### Crystals of space group P3m1 that contain carbon, volume per atom, elastic constant C11 and maximum zone-centre phonon frequency without LO shift

The volume per atom, elastic constant C11 and maximum zone-centre phonon frequency without LO shift in this table come from SevenNet-l3i5 calculations in SevenNet 0.13.0 and cover 11 crystals of space group P3m1 that contain carbon.

| crystal | volume per atom (Å³) | C11 (GPa) | max. phonon at Γ, no LO shift (cm⁻¹) |
|---|---|---|---|
| TaV2MoCN3 | 9.909 | 415.7 | 723.4 |
| VSi2C3 | 10.801 | 314.7 | 856.9 |
| ZrSi7C8 | 11.226 | 351.6 | 886.9 |
| NbMoSi3C5 | 11.612 | 278.6 | 863.7 |
| VGaC2 | 11.669 | 274.7 | 779.8 |
| ZrMoCN | 11.861 | 366.8 | 540.2 |
| HfSi2C3 | 12.888 | 291.8 | 914.7 |
| Ti2NbP2C | 13.784 | 238.2 | 570.5 |
| TaSi7Ge4C4 | 15.118 | 155.7 | 836.3 |
| VSiSnC | 16.778 | 179.5 | 899.8 |
| SiSnPbC | 22.675 | 66.1 | 873.6 |

Of all entries, TaV2MoCN3 has the highest elastic constant C11, at 415.7 GPa, and SiSnPbC has the lowest, at 66.1 GPa. Crystals with a larger volume per atom mostly have a lower elastic constant C11, though not in every case. One exception is ZrMoCN: its volume per atom is larger than that of VSi2C3 (11.861 Å³ against 10.801 Å³), yet its elastic constant C11 is higher (366.8 GPa against 314.7 GPa). The 3 crystals that contain molybdenum have a mean elastic constant C11 of 353.7 GPa. The others average 234.0 GPa.